**Work function and surface energy for a set of films with (11-20) faces**

The calculations used PBEsol in Quantum ESPRESSO and cover 12 films with (11-20) faces. For each, the table gives the work function and surface energy.

<table>
<tr><th>crystal</th><th>crystal structure</th><th>film</th><th>work function (eV)</th><th>surface energy (J/m²)</th></tr>
<tr><td>NaMoSO(11-20)</td><td>R3m</td><td>4.6 Å</td><td>2.905</td><td>0.5</td></tr>
<tr><td>CaGe2(11-20)</td><td>R-3m</td><td>6.0 Å</td><td>3.486</td><td>0.8</td></tr>
<tr><td>LiPd(11-20)</td><td>WC type</td><td>8.2 Å</td><td>3.656</td><td>1.4</td></tr>
<tr><td>TaCu(11-20)</td><td>R-3m</td><td>6.9 Å</td><td>3.777</td><td>2.2</td></tr>
<tr><td>VC(11-20)</td><td>WC type</td><td>9.8 Å</td><td>3.839</td><td>2.8</td></tr>
<tr><td>NiAg(11-20)</td><td>WC type</td><td>8.1 Å</td><td>4.375</td><td>1.3</td></tr>
<tr><td>Ag3Pd(11-20)</td><td>P-6m2</td><td>5.6 Å</td><td>4.402</td><td>1.4</td></tr>
<tr><td>PdPtSnSb(11-20)</td><td>P3m1</td><td>6.2 Å</td><td>4.510</td><td>1.1</td></tr>
<tr><td>TaNb3Mo2(11-20)</td><td>P-3m1</td><td>9.1 Å</td><td>4.593</td><td>2.7</td></tr>
<tr><td>Hg(11-20)</td><td>hcp</td><td>16.2 Å</td><td>4.660</td><td>0.3</td></tr>
<tr><td>FeSe(11-20)</td><td>NiAs type</td><td>5.6 Å</td><td>4.820</td><td>0.8</td></tr>
<tr><td>AgPt(11-20)</td><td>R-3m</td><td>5.6 Å</td><td>4.866</td><td>1.9</td></tr>
</table>

In this table, the surface energy and the work function show no clear relation.